For 11 crystals that contain sulfur, volume per atom and density were computed at the PET-OMat-S level with UPET 0.3.1, as listed below. The mean atomic mass is not a calculated result. It follows from the formula.

```json
[
  {"crystal": "Zn2Pb2TeS3", "structure": "P3m1", "volume per atom (Å³)": 29.0, "mean atomic mass (u)": 96.1, "density (g/cm³)": 5.50},
  {"crystal": "CdHg3TeSeS2", "structure": "Amm2", "volume per atom (Å³)": 30.2, "mean atomic mass (u)": 123.1, "density (g/cm³)": 6.78},
  {"crystal": "TaVS5", "structure": "Pm", "volume per atom (Å³)": 22.4, "mean atomic mass (u)": 56.0, "density (g/cm³)": 4.14},
  {"crystal": "In2CuPS2", "structure": "I-4m2", "volume per atom (Å³)": 23.2, "mean atomic mass (u)": 64.7, "density (g/cm³)": 4.62},
  {"crystal": "Mg2SnS3", "structure": "P-3m1", "volume per atom (Å³)": 20.3, "mean atomic mass (u)": 43.9, "density (g/cm³)": 3.59},
  {"crystal": "LiAg2PS4", "structure": "I-42m", "volume per atom (Å³)": 21.6, "mean atomic mass (u)": 47.7, "density (g/cm³)": 3.66},
  {"crystal": "Zn5TeSeS3", "structure": "R3m", "volume per atom (Å³)": 22.6, "mean atomic mass (u)": 63.0, "density (g/cm³)": 4.62},
  {"crystal": "SrS", "structure": "rock salt", "volume per atom (Å³)": 27.9, "mean atomic mass (u)": 59.8, "density (g/cm³)": 3.57},
  {"crystal": "Hf2InS3", "structure": "P-3m1", "volume per atom (Å³)": 22.3, "mean atomic mass (u)": 94.7, "density (g/cm³)": 7.06},
  {"crystal": "SmS", "structure": "rock salt", "volume per atom (Å³)": 22.7, "mean atomic mass (u)": 91.2, "density (g/cm³)": 6.67},
  {"crystal": "Mg3Te2S", "structure": "P-3m1", "volume per atom (Å³)": 23.6, "mean atomic mass (u)": 60.0, "density (g/cm³)": 4.22}
]
```

- Where the volume per atom is larger, the mean atomic mass is usually higher too.
- The trend breaks for SrS and Hf2InS3. Although the volume per atom of SrS is larger, at 27.9 Å³ against 22.3 Å³, its mean atomic mass of 59.8 u is lower than the 94.7 u of Hf2InS3.
- For the remaining entries the mean volume per atom is 22.9 Å³, against 26.4 Å³ for the 4 that contain tellurium.